Calculated values, PET-OMat-S in UPET 0.3.1: volume per atom and density for 8 crystals of space group I4_1md, one row per crystal. The mean atomic mass is fixed by the formula, so it is not part of the calculated results.

```
crystal  volume per atom (Å³)  density (g/cm³)  mean atomic mass (u)
LaMgSi                   25.4            4.162                  63.8
NdAlSi                   21.7            5.073                  66.4
In2S3                    31.8            3.399                  65.2
TiMoC                    12.9            6.668                  51.9
WAs                      16.5           13.008                 129.4
CaMgHN                   13.6            2.422                  19.8
TaVO4                    11.5            7.099                  49.3
MoP                      14.5            7.251                  63.5
```

The volume per atom runs from 11.5 Å³ for TaVO4 up to 31.8 Å³ for In2S3. Where the mean atomic mass is higher, the volume per atom is usually larger too. The rule is not strict. One exception is WAs: its mean atomic mass is higher than that of LaMgSi (129.4 u against 63.8 u), yet its volume per atom is smaller (16.5 Å³ against 25.4 Å³). For NdAlSi and In2S3 the mean atomic mass is almost the same (66.4 u, 65.2 u). The volume per atom is not: 21.7 Å³ for NdAlSi, 31.8 Å³ for In2S3.